This table contains calculated mean nearest-neighbour distance and surface energy for 6 films that contain silver. Method: PW91. Program: SIESTA 5.4.2.

```json
[
  {"crystal": "AlAg(10-11)", "crystal structure": "R-3m", "film": "7.7 Å", "mean nearest-neighbour distance (Å)": 2.7151, "surface energy (J/m²)": 0.88},
  {"crystal": "ScAg(110)", "crystal structure": "CsCl type", "film": "9.7 Å", "mean nearest-neighbour distance (Å)": 2.8895, "surface energy (J/m²)": 1.25},
  {"crystal": "Al2CuAg(100)", "crystal structure": "Imm2", "film": "8.7 Å", "mean nearest-neighbour distance (Å)": 2.6087, "surface energy (J/m²)": 1.05},
  {"crystal": "LiAg(10-10)", "crystal structure": "NiAs type", "film": "10.2 Å", "mean nearest-neighbour distance (Å)": 2.7214, "surface energy (J/m²)": 0.77},
  {"crystal": "AgAu(110)", "crystal structure": "P4/mmm", "film": "12.3 Å", "mean nearest-neighbour distance (Å)": 2.9070, "surface energy (J/m²)": 1.12},
  {"crystal": "KAgBr2(10-10)", "crystal structure": "P-3m1", "film": "3.7 Å", "mean nearest-neighbour distance (Å)": 2.9380, "surface energy (J/m²)": 0.15}
]
```

Of all entries, KAgBr2(10-10) has the largest mean nearest-neighbour distance, 2.9380 Å, and Al2CuAg(100) the smallest mean nearest-neighbour distance, 2.6087 Å. The data give no consistent trend of surface energy with mean nearest-neighbour distance.